**Surface energy and mean nearest-neighbour distance in a set of films with (101) faces**

For 12 films with (101) faces the calculated surface energy and mean nearest-neighbour distance are given below. The calculations used PBEsol and were run in VASP.

```
crystal        crystal structure    film  surface energy (J/m²)  mean nearest-neighbour distance (Å)
MgHg2(101)                I4/mmm  10.5 Å                  0.684                               2.9277
GaTlTe2(101)              I4/mcm   5.3 Å                  0.190                               2.7903
Hf2Ge(101)                I4/mcm   6.1 Å                  2.211                               2.7242
Ta2Si(101)                I4/mcm   3.9 Å                  2.701                               2.5757
WSi2(101)                 I4/mmm  14.8 Å                  2.426                               2.5668
Al2Cu(101)                I4/mcm   9.4 Å                  1.334                               2.4890
Al3Cu2(101)               I4/mmm   5.4 Å                  1.341                               2.4857
SrNi2Ge2(101)             I4/mmm   7.7 Å                  1.129                               2.4187
CoMo2(101)                I4/mcm   7.4 Å                  3.304                               2.4126
NiSi(101)                 P4/mmm  10.1 Å                  0.828                               2.3964
NiS(101)                P4_2/mmc   5.7 Å                  0.479                               2.1238
LiMgN(101)              P4_2/mmc  11.5 Å                  0.784                               2.0879
```

Across these crystals, the surface energy does not follow the mean nearest-neighbour distance in any obvious way. Taking the 3 crystals that contain nickel separately, their mean surface energy comes to 0.812 J/m², while the others average 1.664 J/m².